# Computed mean nearest-neighbour distance and Young's modulus of crystals of four elements

Using Stillinger-Weber in LAMMPS 22 Jul 2025, we calculated the mean nearest-neighbour distance and Young's modulus of 11 crystals of four elements, which the table below summarizes. No calculation enters the mean atomic mass, which is fixed by the chemical formula.

<table>
<tr><th>crystal</th><th>structure</th><th>mean atomic mass (u)</th><th>mean nearest-neighbour distance (Å)</th><th>Young's modulus (GPa)</th></tr>
<tr><td>ZnCd3Se2S2</td><td>Pmm2</td><td>78.1</td><td>2.4828</td><td>90.8</td></tr>
<tr><td>Hg4TeSeS2</td><td>Pmm2</td><td>134.1</td><td>2.5892</td><td>51.1</td></tr>
<tr><td>Zn2HgTe2Se</td><td>Imm2</td><td>110.9</td><td>2.5891</td><td>53.9</td></tr>
<tr><td>Zn2CdHgSe4</td><td>Pm</td><td>95.0</td><td>2.4951</td><td>68.6</td></tr>
<tr><td>Cd4Hg2Te5Se</td><td>P3m1</td><td>130.6</td><td>2.7539</td><td>50.1</td></tr>
<tr><td>Cd4TeSe2S</td><td>P3m1</td><td>95.9</td><td>2.6083</td><td>71.7</td></tr>
<tr><td>Zn2Cd2HgS5</td><td>Cm</td><td>71.6</td><td>2.4169</td><td>84.9</td></tr>
<tr><td>Zn2CdHg3Te6</td><td>Cm</td><td>134.2</td><td>2.7074</td><td>46.1</td></tr>
<tr><td>Cd3HgTe2Se2</td><td>P3m1</td><td>118.9</td><td>2.6705</td><td>57.7</td></tr>
<tr><td>Zn2Cd2Te3Se</td><td>P3m1</td><td>102.2</td><td>2.6286</td><td>59.0</td></tr>
<tr><td>Cd5Te2Se2S</td><td>Imm2</td><td>100.7</td><td>2.6442</td><td>66.6</td></tr>
</table>

Values of the Young's modulus lie between 46.1 GPa, for Zn2CdHg3Te6, and 90.8 GPa, for ZnCd3Se2S2. Where the Young's modulus is higher, the mean atomic mass is usually lower. ZnCd3Se2S2 departs from this trend. Its Young's modulus is higher than that of Zn2Cd2HgS5 (90.8 GPa against 84.9 GPa), yet its mean atomic mass is higher (78.1 u against 71.6 u). The 8 crystals that contain tellurium have a mean Young's modulus of 57.0 GPa, compared with 81.4 GPa for the others. Such calculations leave open whether each crystal can be prepared. Some of them exist only on paper.